### Point defects in crystals that contain silicon: calculated defect formation energy and density of states near the Fermi level

The values in the table were obtained from PBE calculations in VASP 6.6.1 and cover the defect formation energy and density of states near the Fermi level of 8 point defects in crystals that contain silicon.

| crystal | crystal structure | defect | defect formation energy (eV) | DOS within 0.4 eV of the Fermi level (states/eV per atom) |
|---|---|---|---|---|
| Si4Ge2SnC3 | Cm | C vacancy (site 1 of 3), cell of 29 atoms | 1.540 | 0.20 |
| Hf2TiWSi8 | C222 | Si vacancy (next to 2 Hf, 9 Si, 2 Ti and 1 W), cell of 23 atoms | 1.490 | 0.35 |
| Co2Si | Pnma | B interstitial, cell of 25 atoms | 1.392 | 0.84 |
| Ni2Pd2Si3Ge | Pm | Ge interstitial, cell of 33 atoms | 2.724 | 0.34 |
| Si3C | P-4m2 | O interstitial, cell of 33 atoms | -2.361 | 0.15 |
| Si4GeC3 | P-43m | Ge interstitial, cell of 33 atoms | 2.908 | 0.10 |
| Ni4Si3Ge | Pm | Si-on-Ge antisite, cell of 32 atoms | -0.436 | 0.30 |
| Pd2Pt2Si3Ge | Pm | Pt vacancy (next to 2 Ge, 4 Pd and 4 Si), cell of 31 atoms | 2.071 | 0.28 |

No clear connection between the density of states near the Fermi level and the defect formation energy was found in this set.